Table of point defects in crystals that contain yttrium: density of states near the Fermi level and defect formation energy

Below, the density of states near the Fermi level and defect formation energy of 6 point defects in crystals that contain yttrium are shown. These values were obtained from PBE calculations in Quantum ESPRESSO.

| crystal | crystal structure | defect | DOS within 0.4 eV of the Fermi level (states/eV per atom) | defect formation energy (eV) |
|---|---|---|---|---|
| YPbPSe | P4/mmm | P-on-Se antisite, cell of 32 atoms | 0.1 | 1.17 |
| YAlSi | Cmcm | Si vacancy, cell of 35 atoms | 0.3 | 1.45 |
| YCu4Au | F-43m | Y-on-Cu antisite, cell of 24 atoms | 0.4 | 1.27 |
| YScCo4B4 | P4/mmm | Sc vacancy, cell of 39 atoms | 0.5 | 4.53 |
| YNi2Ge2 | I4/mmm | Y vacancy, cell of 24 atoms | 0.7 | 4.12 |
| YCo3B2 | P6/mmm | Y vacancy, cell of 35 atoms | 0.7 | 3.64 |

The density of states near the Fermi level and the defect formation energy tend to rise together. A higher density of states near the Fermi level is mostly found with a higher defect formation energy. Against this tendency, the defect formation energy of the Y vacancy in YCo3B2 (3.64 eV) is lower than that of the Sc vacancy in YScCo4B4 (4.53 eV), although the Y vacancy in YCo3B2 has a higher density of states near the Fermi level (0.7 states/eV per atom against 0.5 states/eV per atom). At the top of the range in defect formation energy stands the Sc vacancy in YScCo4B4, with 4.53 eV. At the bottom stands the P-on-Se antisite in YPbPSe, with 1.17 eV. All defects are taken as neutral, and their energies refer to atoms exchanged with the pure elements.